The values in the table were obtained from revPBE calculations in ABINIT 10.8.3 and cover the band gaps of 13 crystals that contain zinc. All structures used here had first been relaxed with PBE. No calculation was needed for the mean atomic mass, which followed from the formula.

```
crystal	mean atomic mass (u)	band gap (eV)
MgZnO2 (P3m1)	30	1.9
MgZn3O4 (Pmm2)	36	1.4
ZnPt (P4/mmm)	130	0.0
ZnHgSeS (R3m)	94	0.2
MgZnO2 (Cmmm)	30	2.2
ZnPb4Te3S2 (Cm)	134	0.8
Mg3Zn2CdSe6 (P3m1)	66	1.3
Zn3Cd3Se2S4 (P3m1)	68	0.8
MgZnSeS (R3m)	50	2.0
ZnSnN2 (P-4m2)	53	0.0
ZnCdSeS (R3m)	72	1.2
ZnO (wurtzite)	41	0.8
Zn2Cd3TeSe4 (Cm)	91	0.7
```

We compared the 5 crystals that contain magnesium with the rest: their mean band gap was 1.8 eV, compared with 0.6 eV for the others. Across the table, the mean atomic mass was generally lower for crystals whose band gap was larger. ZnPb4Te3S2 did not follow this tendency. Its band gap was larger than that of ZnSnN2 (0.8 eV against 0.0 eV), yet its mean atomic mass was higher, at 134 u against 53 u.